Calculated transverse speed of sound, Poisson's ratio and volume per atom of crystals of three elements

Listed: 12 crystals of three elements, with their transverse speed of sound, Poisson's ratio and volume per atom from PET-OMat-S calculations in UPET.

```
crystal	transverse speed of sound (km/s)	Poisson's ratio	volume per atom (Å³)
MgHg3S4 (Pm)	1.67	0.35	26.0
YGaSb2 (C222_1)	2.19	0.27	25.9
BaGa4Ag3 (P4/mmm)	1.46	0.37	22.8
Al6AsP5 (C222)	4.24	0.26	21.3
MgZn7Si4 (P-43m)	2.08	0.36	17.7
In6PN5 (P3m1)	2.60	0.32	17.5
Al3P2N (Cmc2_1)	4.74	0.27	16.6
Li2TiAl (Heusler)	3.98	0.20	14.9
NiAgIr2 (P4/mmm)	2.24	0.34	14.3
Y3HfN4 (Cmmm)	4.20	0.20	13.8
Al2NiPt (P2_1)	2.88	0.30	13.7
FeNi2Pt (Pmmm)	2.55	0.31	12.4
```

The highest transverse speed of sound belongs to Al3P2N, at 4.74 km/s. The lowest belongs to BaGa4Ag3, at 1.46 km/s. Transverse speed of sound and Poisson's ratio mostly run opposite: a higher transverse speed of sound usually means a lower Poisson's ratio. In6PN5 and YGaSb2 go against this. In6PN5 has the higher transverse speed of sound (2.60 km/s against 2.19 km/s), yet its Poisson's ratio is higher: 0.32 against 0.27. Al3P2N and Li2TiAl also depart from the tendency: the transverse speed of sound of Al3P2N, 4.74 km/s, is higher than that of Li2TiAl, 3.98 km/s, but the Poisson's ratio of Al3P2N, 0.27, is higher than that of Li2TiAl, 0.20. Mean transverse speed of sound: 3.96 km/s for the 4 crystals that contain aluminium, 2.37 km/s for the rest.